Calculated formation energy, density and volume per atom for crystals of space group Cm

I calculated the formation energy, density and volume per atom of 20 crystals of space group Cm with r2SCAN, using the unnamed code, and the values are collected in the table below.

| crystal | formation energy (eV/atom) | density (g/cm³) | volume per atom (Å³) |
|---|---|---|---|
| Ti3NbO8 | -3.17 | 4.1 | 12.357 |
| MgZn4S2O3 | -1.51 | 4.5 | 14.571 |
| Hf2WMoO10 | -2.74 | 7.0 | 13.521 |
| AlGa3Sb3As | -0.28 | 5.1 | 27.395 |
| Ti3VSi8 | -0.48 | 4.2 | 13.805 |
| HfTiNb2Si8 | -0.47 | 5.8 | 15.065 |
| AlInTlAs3 | -0.31 | 5.8 | 27.055 |
| MgZn3Se4 | -0.99 | 4.7 | 23.627 |
| Hg2SeS | -0.23 | 7.7 | 27.767 |
| Si7C | 0.15 | 2.5 | 17.335 |
| In5BP6 | -0.26 | 4.7 | 22.813 |
| Ga5As4P | -0.47 | 5.1 | 22.218 |
| Ti4Al3Si5 | -0.50 | 3.9 | 14.784 |
| Al2GaN3 | -1.30 | 4.3 | 10.727 |
| Mg2Zr3TiO10 | -3.43 | 4.2 | 12.948 |
| MgZn4CdO6 | -1.75 | 5.5 | 12.465 |
| HfNbC | -0.68 | 10.4 | 15.098 |
| HgCdTe2 | -0.38 | 6.7 | 35.378 |
| MgCdS2 | -1.24 | 3.5 | 23.971 |
| Ge2Pb3C | 0.71 | 7.9 | 27.234 |

The volume per atom ranges from 10.727 Å³ for Al2GaN3 up to 35.378 Å³ for HgCdTe2. There is a loose tendency for crystals with a higher formation energy to have a larger volume per atom too.

Compare HfTiNb2Si8 with MgCdS2. The formation energy of HfTiNb2Si8 is -0.47 eV/atom, that of MgCdS2 -1.24 eV/atom, but the volume per atom of HfTiNb2Si8, 15.065 Å³, is smaller than that of MgCdS2, 23.971 Å³. Si7C is another exception: its formation energy is higher than that of HgCdTe2 (0.15 eV/atom against -0.38 eV/atom), yet its volume per atom is smaller (17.335 Å³ against 35.378 Å³).